For 8 films with (11-20) faces, work function, net spin moment per atom and mean nearest-neighbour distance were calculated with PBE using VASP 6.6.1 and are tabulated below.

```
crystal	crystal structure	film	work function (eV)	net moment per atom (μB)	mean nearest-neighbour distance (Å)
TiMnSb2(11-20)	P-3m1	4.0 Å	5.0	1.113	2.713
NiPt(11-20)	R-3m	8.1 Å	4.9	0.592	2.553
CoRh(11-20)	WC type	9.3 Å	4.5	1.349	2.501
MgFeB4(11-20)	P6/mmm	6.0 Å	4.4	0.113	1.904
FePd(11-20)	R-3m	8.1 Å	4.4	1.666	2.560
FeCo(11-20)	WC type	3.7 Å	4.1	2.333	2.364
Ti2Mo3N5(11-20)	–	7 Å, Ti at the surface	3.7	0.075	2.095
GdInN2(11-20)	R-3m	5.2 Å	3.5	1.740	2.254
```

Of all entries, TiMnSb2(11-20) has the largest work function and GdInN2(11-20) the smallest work function, at 5.0 eV and 3.5 eV. A larger work function tends to go with a larger mean nearest-neighbour distance, with some exceptions. Compared with GdInN2(11-20), MgFeB4(11-20) has the larger work function (4.4 eV against 3.5 eV), yet its mean nearest-neighbour distance of 1.904 Å is smaller than the 2.254 Å of GdInN2(11-20).